### Overview of distance to the site's neighbours and change in volume per atom for tin-doped crystals that contain selenium

For 12 tin-doped crystals that contain selenium, the table lists distance to the site's neighbours and change in volume per atom. These are calculated values, obtained with PBE+D3(BJ) in VASP 6.6.1.

\begin{tabular}{lrrrr}
\hline
crystal & crystal structure & defect & mean distance to neighbours (Å) & change in volume (\%) \\
\hline
In4TeSe2S & P3m1 & Sn-doped, cell of 32 atoms & 2.778 & 0.57 \\
Bi2Sb2Te5Se & Cm & Sn-doped, cell of 30 atoms & 3.111 & -0.98 \\
Bi3Sb3Te8Se & Cm & Sn-doped, cell of 30 atoms & 3.123 & -0.84 \\
Sb4Te3Se3 & P-1 & Sn-doped, cell of 30 atoms & 3.011 & -0.71 \\
Sb2TeSe2 & R-3m & Sn-doped, +3\% biaxial strain in the (0001) plane, cell of 35 atoms & 3.034 & -0.56 \\
GaIn3Se2S2 & P3m1 & Sn-doped, cell of 32 atoms & 2.676 & 0.95 \\
BiSbSe3 & R3m & Sn-doped, cell of 35 atoms & 2.911 & -0.33 \\
GaSe & P6\_3/mmc & Sn-doped, cell of 32 atoms & 2.642 & 0.93 \\
HfSe2 & CdI2 type & Sn-doped, cell of 27 atoms & 2.730 & 0.81 \\
HfTiSe2S2 & P-3m1 & Sn-doped, cell of 24 atoms & 2.692 & 1.86 \\
Bi5SbSe6 & P3m1 & Sn-doped, cell of 36 atoms & 2.987 & -0.73 \\
PtSe2 & CdI2 type & Sn-doped, +2.4\% biaxial strain in the (0001) plane, cell of 27 atoms & 2.702 & 2.65 \\
\hline
\end{tabular}

There is a general tendency for the distance to the site's neighbours to be smaller where the change in volume per atom is larger. There are exceptions, such as Sn-doped PtSe2 compared with Sn-doped GaSe. The change in volume per atom is larger for Sn-doped PtSe2, at 2.65 % rather than 0.93 %, and yet the distance to the site's neighbours is larger, at 2.702 Å rather than 2.642 Å. Sn-doped Sb2TeSe2 is another exception: its change in volume per atom is larger than that of Sn-doped Bi5SbSe6 (-0.56 % against -0.73 %), yet its distance to the site's neighbours is larger (3.034 Å against 2.987 Å). Sn-doped PtSe2 has the largest change in volume per atom in the table, at 2.65 %, and Sn-doped Bi2Sb2Te5Se the smallest, at -0.98 %.